Calculated values of densities of states near the Fermi level follow for 11 crystals that contain palladium. Method: PBEsol. Program: FLEUR MaX-R8.1. Geometry relaxation was done with a different method, PBE, before these calculations. The mean atomic mass is not a calculated result. It follows from the formula.

| crystal | structure | DOS within 0.2 eV of the Fermi level (states/eV per atom) | mean atomic mass (u) |
|---|---|---|---|
| NiPdSi2 | Pmn2_1 | 0.27 | 55 |
| InAuPdPt | Pmm2 | 0.29 | 153 |
| PdSi | P2_13 | 0.32 | 67 |
| PdRuSi4 | P4/mmm | 0.37 | 53 |
| PdPtSbI | P3m1 | 0.41 | 138 |
| Pd2BiSb | P-6m2 | 0.49 | 136 |
| NiCuPdSn | Pmn2_1 | 0.52 | 87 |
| Mn3CoNiPd | P4mm | 0.53 | 65 |
| PdF2 | P4_2/mnm | 0.81 | 48 |
| FeCoPd2 | F-43m | 1.05 | 82 |
| Ni2PdPt | Pmmm | 1.56 | 105 |

The density of states near the Fermi level ranges from 0.27 states/eV per atom for NiPdSi2 to 1.56 states/eV per atom for Ni2PdPt. No clear link between the density of states near the Fermi level and the mean atomic mass appears in these results. Mean density of states near the Fermi level: 0.32 states/eV per atom for the 3 crystals that contain silicon, 0.71 states/eV per atom for the rest.